### Crystals of three elements and their shear modulus and transverse speed of sound

This table gives shear modulus and transverse speed of sound for 11 crystals of three elements. The values are not measured. They were calculated with MACE-MPA-0, using MACE.

| crystal | shear modulus (GPa) | transverse speed of sound (km/s) |
|---|---|---|
| HfVO4 (Pmc2_1) | 23.2 | 2.3 |
| GaTlP2 (R3m) | 24.2 | 2.0 |
| Na5In3O4 (I4/mmm) | 29.8 | 2.7 |
| MgBe2As2 (P-3m1) | 38.3 | 3.1 |
| Al5CoPd3 (Imm2) | 47.1 | 2.7 |
| MgCd3O4 (Pm-3m) | 51.4 | 2.7 |
| ZrGeO4 (I-4m2) | 53.0 | 3.3 |
| Ta5Cr5N12 (P321) | 67.1 | 2.6 |
| TiCo8Mo3 (P-4m2) | 76.5 | 2.9 |
| Mn3GaCo4 (I4_1/amd) | 99.1 | 3.5 |
| Ti2NbN3 (P-3m1) | 143.9 | 4.7 |

The shear modulus is highest for Ti2NbN3, at 143.9 GPa, and lowest for HfVO4, at 23.2 GPa. When the crystals are compared by transverse speed of sound, those with a higher transverse speed of sound mostly also have a higher shear modulus. The tendency does not hold for MgBe2As2 and Ta5Cr5N12. For MgBe2As2, the transverse speed of sound is 3.1 km/s and the shear modulus is 38.3 GPa. For Ta5Cr5N12, they are 2.6 km/s and 67.1 GPa. So MgBe2As2 has the higher transverse speed of sound but the lower shear modulus.